## Minimum direct gaps of crystals that contain silicon

The table below lists the minimum direct gaps of 11 crystals that contain silicon, as calculated with HSE06 in the unnamed plane-wave code. The atomic positions and cell shapes had been optimized beforehand with PBE. Unlike the other columns, the mean atomic mass is determined by the formula alone and was not calculated.

| crystal | structure | minimum direct gap (eV) | mean atomic mass (u) |
|---|---|---|---|
| Mg4SiSn3N8 | P3m1 | 0.9 | 37.09 |
| Si5Sn | P3m1 | 0.9 | 43.19 |
| Si3Ge2 | Imm2 | 1.0 | 45.90 |
| SiGe | R-3m | 1.1 | 50.36 |
| SiGe | Amm2 | 1.2 | 50.36 |
| Si7Ge | Pmm2 | 1.3 | 33.65 |
| Ti2SiPbO6 | P4/mmm | 2.9 | 42.70 |
| Ti3Si3N8 | P-6 | 3.3 | 24.28 |
| TiSi3O8 | Pmm2 | 3.5 | 21.68 |
| SiO2 | C222_1 | 7.3 | 20.03 |
| SiO2 | P3_121 | 7.8 | 20.03 |

A larger minimum direct gap is usually accompanied by a lower mean atomic mass in this table. Not every pair follows the trend. SiGe (Amm2), whose minimum direct gap is larger than that of Mg4SiSn3N8 (1.2 eV versus 0.9 eV), has a mean atomic mass of 50.36 u, which is higher than the 37.09 u found for Mg4SiSn3N8. The 4 crystals that contain oxygen have a mean minimum direct gap of 5.4 eV, compared with 1.4 eV for the others.